Calculated band gap and volume per atom of crystals that contain indium

This table collects 15 crystals that contain indium together with their band gap and volume per atom. The values come from calculations with WC, run in GPAW. The mean atomic mass in the table is not a result of the calculations. It follows directly from the chemical formula.

| crystal | structure | band gap (eV) | mean atomic mass (u) | volume per atom (Å³) |
|---|---|---|---|---|
| In4SbP3 | P-43m | 0.000 | 84.25 | 27.384 |
| LiInSe | P4/mmm | 0.000 | 66.91 | 24.716 |
| Rb2InAuBr6 | Fm-3m | 0.000 | 96.22 | 32.372 |
| GaIn3SbAs3 | Pm | 0.000 | 95.09 | 28.210 |
| In3Pt2 | P-3m1 | 0.000 | 146.92 | 19.860 |
| GaInSbAs | Pmm2 | 0.000 | 95.31 | 28.343 |
| InAgSe2 | P3m1 | 0.000 | 95.16 | 27.563 |
| GaIn2AsP2 | Imm2 | 0.311 | 72.71 | 24.504 |
| Y2GaInN4 | P-42m | 0.442 | 52.30 | 15.586 |
| InBN2 | P3m1 | 0.811 | 38.41 | 10.368 |
| ZnAlInTe2S2 | C2 | 0.900 | 75.21 | 26.684 |
| ScInN2 | P3m1 | 1.438 | 46.95 | 14.704 |
| Sc2GaInN4 | P-42m | 1.570 | 41.31 | 13.857 |
| CsInS2 | I4/mcm | 2.102 | 77.96 | 29.113 |
| Al2InSi3C3N3 | P31m | 2.919 | 27.59 | 11.105 |

Crystals with a larger volume per atom mostly have a higher mean atomic mass as well. CsInS2 and In3Pt2 go against this. With 29.113 Å³, CsInS2 has the larger volume per atom (for In3Pt2 it is 19.860 Å³), but the mean atomic mass of CsInS2, 77.96 u, is lower than that of In3Pt2, 146.92 u.